### Band gap and effective hole mass for a set of crystals that contain arsenic

The following 11 crystals that contain arsenic were calculated with PBEsol in CP2K 2026.2, and the table gives their band gap and effective hole mass.

| crystal | structure | band gap (eV) | hole mass (mₑ) |
|---|---|---|---|
| Ga7Sb3AsP3 | R3 | 0.489 | 0.08 |
| Al4AsP3 | P-4m2 | 1.339 | 0.32 |
| K4CdAsP | R3m | 0.712 | 1.91 |
| Cd2SiGeAs2P2 | C2 | 0.585 | 0.12 |
| Al2GaInSbAs3 | Amm2 | 0.308 | 0.09 |
| BaSrAs4O12 | P2/m | 3.276 | 2.32 |
| Al2GaSbAs2 | I-4m2 | 0.727 | 0.13 |
| Al4Sb2AsP | Cm | 0.787 | 0.22 |
| Al5SbAs4 | R3m | 0.605 | 0.25 |
| Mg4AsI5 | P-62m | 0.819 | 0.77 |
| Ga6SbAsP4 | Pm | 0.366 | 0.14 |

Crystals with a larger band gap tend to have a larger effective hole mass as well, though not in every case. The tendency does not hold for Al4AsP3 compared with K4CdAsP. With a larger band gap (1.339 eV, against 0.712 eV for K4CdAsP), Al4AsP3 has a smaller effective hole mass, 0.32 mₑ against 1.91 mₑ. BaSrAs4O12 has the largest band gap in this set (3.276 eV). The smallest value is that of Al2GaInSbAs3 (0.308 eV). A mean band gap of 0.547 eV is found for the 6 crystals that contain antimony, and one of 1.346 eV for the rest.